**Calculated values of degrees of spin polarisation near the Fermi level for crystals of two elements**

The following table contains calculated degrees of spin polarisation near the Fermi level for 12 crystals of two elements. The calculations were done with LDA in FLEUR. The crystal structures had been relaxed with PBEsol before these calculations. I derived the mean atomic mass from the chemical formula, not from the calculations.

```
crystal,structure,mean atomic mass (u),degree of spin polarisation (%)
CoIr2,CdI2 type,148,11.93
CoPt,CsCl type,127,69.19
CuRh,WC type,83,9.49
FePd,CsCl type,81,85.29
FeRu,CsCl type,78,30.49
VGe3,Pm-3n,67,34.21
PrO2,fluorite,58,100.00
Fe3Ni2,Immm,57,5.27
Fe2Co,Fmmm,57,23.24
TbH2,fluorite,54,93.89
AlNi3,Cu3Au type,51,19.39
Al2Fe5,R-3m,48,16.05
```

The lowest degree of spin polarisation near the Fermi level in this set is that of Fe3Ni2 (5.27 %), and the highest is that of PrO2 (100.00 %). Within this set, the degree of spin polarisation near the Fermi level and the mean atomic mass vary without any evident connection.